Results for crystals that contain oxygen: effective hole mass, effective electron mass and band gap

For 9 crystals that contain oxygen, the table gives the effective hole mass, effective electron mass and band gap calculated with PBE+U in GPAW 26.7.0. PBE was used beforehand to relax the crystal structures. Mean atomic masses in the table follow from the formulas and are not results of the calculations.

| crystal | hole mass (mₑ) | electron mass (mₑ) | band gap (eV) | mean atomic mass (u) |
|---|---|---|---|---|
| MnZnSO (P3m1) | 0.4 | 0.2 | 0.631 | 42 |
| Li3SbAs2O6 (C2/m) | 1.4 | 0.4 | 0.598 | 32 |
| ZnBe3O4 (Amm2) | 1.3 | 0.5 | 3.562 | 20 |
| MgCd2SnO4 (Pmm2) | 2.7 | 0.6 | 0.901 | 54 |
| TaNbAg2O6 (R3) | 1.8 | 0.9 | 1.994 | 59 |
| Ta3SbO10 (Pm) | 2.4 | 1.0 | 1.592 | 59 |
| Cu3AgO2 (R-3m) | 0.6 | 1.3 | 0.816 | 55 |
| CdCo2Sb2P6O24 (R-3) | 4.2 | 3.5 | 1.257 | 30 |
| CdFeCoSb2P6O24 (R3) | 4.9 | 3.7 | 1.288 | 30 |

The largest effective electron mass in the table belongs to CdFeCoSb2P6O24 (3.7 mₑ), the smallest to MnZnSO (0.2 mₑ). The table shows a tendency for a larger effective electron mass to go along with a larger effective hole mass. Compared with MgCd2SnO4, Cu3AgO2 has the larger effective electron mass (1.3 mₑ against 0.6 mₑ), yet its effective hole mass, at 0.6 mₑ against 2.7 mₑ, is smaller.